For 21 crystals that contain nickel I calculated the maximum atomic spin moments with optB86b-vdW, running the calculations in VASP. The results are in the table that follows. For the structures themselves I relied on a prior relaxation with PBEsol. The mean atomic mass is not a result of the calculations. It follows from the formula.

| crystal | max. spin moment of an atom (μB) | mean atomic mass (u) |
|---|---|---|
| MnNiF4 (P4/nbm) | 4.460 | 32 |
| MnNiCl4 (P4/nbm) | 4.342 | 43 |
| MnNiBr4 (P4/nbm) | 4.307 | 72 |
| AlFeNi3Pd3 (P-4m2) | 3.047 | 72 |
| MnFeNi2 (Pmmm) | 2.813 | 57 |
| Fe2Co3Ni3 (Pmmm) | 2.675 | 58 |
| Fe3Co2Ni (P-3m1) | 2.653 | 57 |
| Mn3NiN (P-4m2) | 2.444 | 48 |
| Fe3NiB2 (Fmm2) | 1.971 | 41 |
| FeNiB (Ima2) | 1.814 | 42 |
| CoNiPt2 (Cmmm) | 1.767 | 127 |
| CoNi2 (fluorite) | 1.728 | 59 |
| Co3Ni3Pt2 (C2/m) | 1.686 | 93 |
| Co2NiCu3 (P-3m1) | 1.456 | 61 |
| VNiSi (half-Heusler) | 0.744 | 46 |
| NaNiO2 (R-3m) | 0.730 | 28 |
| La2NiO4 (I4/mmm) | 0.583 | 57 |
| CaCoNiP2 (I-4m2) | 0.492 | 44 |
| Al6CoNiRu4 (Cmmm) | 0.356 | 57 |
| TiTlNi (P-62m) | 0.282 | 104 |
| NiCu (WC type) | 0.000 | 61 |

If I sort the crystals by mean atomic mass, the maximum atomic spin moments show no clear pattern along the list. Compare Fe2Co3Ni3 with Al6CoNiRu4. With 58 u and 57 u, the two are almost alike in mean atomic mass, yet the maximum atomic spin moment is 2.675 μB for Fe2Co3Ni3 and 0.356 μB for Al6CoNiRu4. The 5 crystals that contain manganese have a mean maximum atomic spin moment of 3.673 μB, the others one of 1.374 μB.